A comparison of bulk modulus and Young's modulus across crystals that contain tin

This table summarises the bulk modulus and Young's modulus of 14 crystals that contain tin. The values are not measured but were calculated with r2SCAN in VASP. Unlike the other quantities, the mean atomic mass is not calculated but derived from the chemical formula.

```
crystal     structure  mean atomic mass (u)  bulk modulus (GPa)  Young's modulus (GPa)
ZrFe2Sn       Heusler                  80.4                 187                 287.90
KLaSn2O6       P4/mmm                  51.1                 169                 240.27
SnO2             Pbcn                  50.2                 200                 239.23
SnO2             Pbca                  50.2                 182                 209.50
SnO2         fluorite                  50.2                 226                 182.62
SnO2            Fd-3m                  50.2                  96                 147.48
TiSnO3           P4mm                  42.9                  77                 100.14
Ca6SiSnN2       Fm-3m                  41.5                  60                  97.55
Be2SiSnSb4        I-4                  81.5                  57                  93.91
PtSnS4           P2/m                  73.7                  93                  90.19
GeSnS2         P4/mmm                  63.9                  61                  89.28
SnSb        rock salt                 120.2                  57                  77.70
Sn2SeS3          R-3m                  68.8                  43                  69.33
SnTe        CsCl type                 123.2                  42                  25.90
```

Within this set, the highest bulk modulus belongs to SnO2 (fluorite) (226 GPa), while the lowest bulk modulus is found for SnTe (42 GPa). The table shows a broad tendency for the bulk modulus to follow the Young's modulus: where the Young's modulus is higher, the bulk modulus is usually higher too. One departure concerns KLaSn2O6 and SnO2 (fluorite). With a Young's modulus of 240.27 GPa, KLaSn2O6 exceeds SnO2 (fluorite) (182.62 GPa), while its bulk modulus, at 169 GPa, is lower than that of SnO2 (fluorite), at 226 GPa. The 6 crystals that contain oxygen have a mean bulk modulus of 158 GPa, compared with 75 GPa for the remainder.